We ran r2SCAN calculations in the unnamed code on 12 crystals that contain lead and collected their band gaps in the table below. Keep in mind that the geometries were taken from a PBEsol relaxation done beforehand. We list the mean atomic mass for reference only, since it comes from the formula and not from the calculations.

| crystal | band gap (eV) | mean atomic mass (u) |
|---|---|---|
| SrZr2PbO6 (I-42m) | 3.9 | 57 |
| Hf2SnPb3O9 (P4/mmm) | 3.0 | 83 |
| ZrTiPb2O6 (Amm2) | 2.6 | 65 |
| ZrTiPb2O6 (P4/mcc) | 2.4 | 65 |
| SiGe2PbO8 (Cmm2) | 1.4 | 42 |
| Pb4SeS3 (R-3m) | 0.5 | 125 |
| Pb4Se3S (Pmmm) | 0.5 | 137 |
| SnPb4Se5 (R-3m) | 0.3 | 134 |
| Ge5Sn2Pb3 (C2) | 0.0 | 122 |
| Au4SiPbSb2P2 (Amm2) | 0.0 | 133 |
| YCo2Pb2 (I4/mmm) | 0.0 | 124 |
| SnPb3 (C2/m) | 0.0 | 185 |

Crystals with a higher mean atomic mass tend to have a smaller band gap, though this is a tendency and not a strict rule. For Pb4Se3S and Ge5Sn2Pb3 the rule breaks down. The mean atomic mass is 137 u for Pb4Se3S and 122 u for Ge5Sn2Pb3, while the band gap is 0.5 eV for Pb4Se3S and 0.0 eV for Ge5Sn2Pb3, so the band gap of Pb4Se3S is larger. The mean band gap is 2.7 eV among the 5 crystals that contain oxygen and 0.2 eV among the rest.